To get a feel for how such data can be read, we start from a table of 9 point defects in crystals that contain nitrogen. Their substitution energy, density of states near the Fermi level and change in volume per atom were calculated with PBEsol in VASP 6.6.1.

\begin{tabular}{lrrrrr}
\hline
crystal & crystal structure & defect & substitution energy (eV) & DOS within 0.4 eV of the Fermi level (states/eV per atom) & change in volume (\%) \\
\hline
Hf4CrN5 & I4/m & P-doped, cell of 30 atoms & 3.042 & 0.375 & 3.799 \\
TaWCN & Pmm2 & Se-doped, cell of 32 atoms & 3.667 & 0.134 & 3.527 \\
Al3Ga4BAs4N4 & P3m1 & Sb-doped, cell of 32 atoms & 1.754 & 0.167 & 1.814 \\
HfNbCN & P-6m2 & B-doped, cell of 32 atoms & 0.872 & 0.170 & 0.667 \\
WN & WC type & Mo-doped, cell of 36 atoms & -0.618 & 0.507 & -0.068 \\
Ta2NbN3 & P-6 & Mo-doped, cell of 36 atoms & 2.283 & 0.193 & -0.316 \\
NbMo3N4 & P-6m2 & W-doped, cell of 32 atoms & 1.386 & 0.361 & -0.403 \\
Hf2TiCN2 & P-3m1 & Nb-doped, cell of 24 atoms & 1.072 & 0.339 & -0.837 \\
TaBiSN2 & P-6m2 & Si-doped, cell of 30 atoms & -3.018 & 0.120 & -1.747 \\
\hline
\end{tabular}

Reading down the column, we find that the density of states near the Fermi level is highest for Mo-doped WN, at 0.507 states/eV per atom, and lowest for Si-doped TaBiSN2, at 0.120 states/eV per atom. Sorting the table by change in volume per atom leaves the values of density of states near the Fermi level in no recognisable order, so the two appear unrelated in this set. The mean density of states near the Fermi level is 0.149 states/eV per atom for the 3 crystals that contain tantalum and 0.320 states/eV per atom for the crystals that remain. We treat every defect as neutral, and the energies assume that atoms are exchanged with the pure elements.